The rows hold 10 crystals that contain selenium. Their formation energy and volume per atom are calculated values, obtained with MACE-MPA-0 in MACE 0.3.16. The mean atomic masses need no calculation. The formulas fix them.

```
crystal,formation energy (eV/atom),volume per atom (Å³),mean atomic mass (u)
Hg3SeS2 (Cm),-0.16,28.420,124.1
Hg8Te3Se2S3 (Pm),-0.16,31.796,140.1
GeSnSe4 (P2_1/c),-0.20,27.423,84.5
PtTeSe (P3m1),-0.40,23.881,133.9
Si3GeP4SeO (P1),-0.46,20.296,37.6
CdPb2Se3 (P-3m1),-0.54,27.773,127.3
GaCuSeO (R3m),-0.68,17.085,57.1
HfTa3Se8 (Pmmm),-0.72,24.297,112.8
Ti2SeS (Pmc2_1),-1.23,16.390,51.7
ScBiSeO2 (I4mm),-2.00,17.213,73.0
```

The volume per atom of Hg8Te3Se2S3 is the largest here, at 31.796 Å³. That of Ti2SeS is the smallest, at 16.390 Å³. Sort the rows by volume per atom, and the mean atomic mass mostly rises along with it.

Compare Hg3SeS2 with PtTeSe. The volume per atom is 28.420 Å³ for Hg3SeS2 and 23.881 Å³ for PtTeSe. The mean atomic mass is 124.1 u and 133.9 u. So Hg3SeS2 has the larger volume per atom and yet the lower mean atomic mass. Compare GeSnSe4 (volume per atom 27.423 Å³, mean atomic mass 84.5 u) with CdPb2Se3 (volume per atom 27.773 Å³, mean atomic mass 127.3 u). The volume per atom is nearly equal, the mean atomic mass is not. The 3 crystals that contain oxygen have a mean volume per atom of 18.198 Å³. The others average 25.711 Å³.